Here is what I got for 10 crystals that contain magnesium. The table lists their mean nearest-neighbour distance and band gap, all calculated with vdW-DF-cx in SIESTA.

| crystal | mean nearest-neighbour distance (Å) | band gap (eV) |
|---|---|---|
| LuMg (CsCl type) | 3.1909 | 0.0 |
| MgIn2 (I4/mmm) | 3.1749 | 0.0 |
| LiMg7 (P-6m2) | 3.1389 | 0.0 |
| Mg4CdHgAs4 (Pm) | 2.7268 | 0.2 |
| Mg2HgSn2S5 (I4/mmm) | 2.6556 | 0.0 |
| MgZn5Te3Se3 (P3m1) | 2.5391 | 0.8 |
| CaMg3F8 (Pm-3m) | 2.2050 | 6.2 |
| MgZnO2 (R-3m) | 2.1269 | 2.6 |
| MgIn2O4 (spinel) | 2.1014 | 1.8 |
| Mg2ZnCdO4 (P3m1) | 2.0149 | 0.8 |

As a rough trend, the entries with a larger mean nearest-neighbour distance have a smaller band gap. I'd point to CaMg3F8 and Mg2ZnCdO4 as one exception. The mean nearest-neighbour distance is 2.2050 Å for CaMg3F8 and 2.0149 Å for Mg2ZnCdO4, while the band gap is 6.2 eV for CaMg3F8 and 0.8 eV for Mg2ZnCdO4, so the band gap of CaMg3F8 is larger despite its larger mean nearest-neighbour distance.